### Table of band gaps for crystals of four elements

This table gives the band gaps of 6 crystals of four elements as calculated with PBEsol+D3(BJ) in GPAW 26.7.0. Lattice and atomic positions were taken from an earlier relaxation carried out with HSE06+D3. The column of mean atomic mass comes from the formula, not from the calculations.

```
crystal      structure  mean atomic mass (u)  band gap (eV)
SiH9C3Cl        P2_1/m                  7.76            5.8
SnH9C3Cl        P2_1/m                 14.23            4.7
PbH9C3Cl        P2_1/m                 20.55            3.9
CuAgC4N6          Amm2                 25.29            2.8
CuAgC4N6          C2/m                 25.29            2.9
Bi3SbTe4Se2         Pm                141.70            0.2
```

No crystal here exceeds SiH9C3Cl in band gap, which reaches 5.8 eV, and none falls below Bi3SbTe4Se2, which comes to 0.2 eV. As a rule, where the band gap is larger, the mean atomic mass is lower. A mean band gap of 4.8 eV is found for the 3 crystals that contain chlorine, compared with 2.0 eV for all others. Band gaps calculated with PBEsol+D3(BJ) are usually smaller than measured ones.